### Calculated values of band gap and formation energy for crystals that contain lutetium

The table lists 15 crystals that contain lutetium together with their band gap and formation energy, calculated with r2SCAN in GPAW. Unlike the other columns, the mean atomic mass is obtained from the formula and not from calculation.

| crystal | structure | mean atomic mass (u) | band gap (eV) | formation energy (eV/atom) |
|---|---|---|---|---|
| LuNi5 | P6/mmm | 78 | 0.000 | −0.31 |
| LuYAgOs | F-43m | 140 | 0.000 | −0.32 |
| LuAl8Cu4 | I4/mmm | 50 | 0.000 | −0.32 |
| LuScOs4 | P6_3mc | 163 | 0.000 | −0.43 |
| LuB2C2 | P4/mbm | 44 | 0.000 | −0.52 |
| LuB4 | P4/mbm | 44 | 0.000 | −0.60 |
| LuZnCuAs2 | P3m1 | 91 | 0.255 | −0.76 |
| LuMgCuAs2 | P3m1 | 83 | 0.527 | −0.93 |
| CsLuSe2 | R-3m | 116 | 2.178 | −1.96 |
| LuVPb2O6 | P4/mmm | 74 | 0.000 | −2.12 |
| LuNbPb2O6 | P4/mmm | 78 | 0.901 | −2.38 |
| Lu2MgTiO6 | P4/mmm | 52 | 2.561 | −3.12 |
| Lu2TaNbO8 | P2 | 63 | 4.010 | −3.48 |
| Lu2TaNbO8 | C2 | 63 | 4.083 | −3.48 |
| LaLuY2O6 | Cm | 59 | 4.475 | −3.76 |

Averaged over the 6 crystals that contain oxygen, the band gap is 2.672 eV, compared with 0.329 eV for the others. A larger band gap goes, as a rule, with a lower formation energy. The tendency does not hold for LuZnCuAs2 and LuVPb2O6. With a band gap of 0.255 eV, LuZnCuAs2 exceeds LuVPb2O6 (0.000 eV), but the formation energy of LuZnCuAs2, −0.76 eV/atom, is higher than that of LuVPb2O6, −2.12 eV/atom.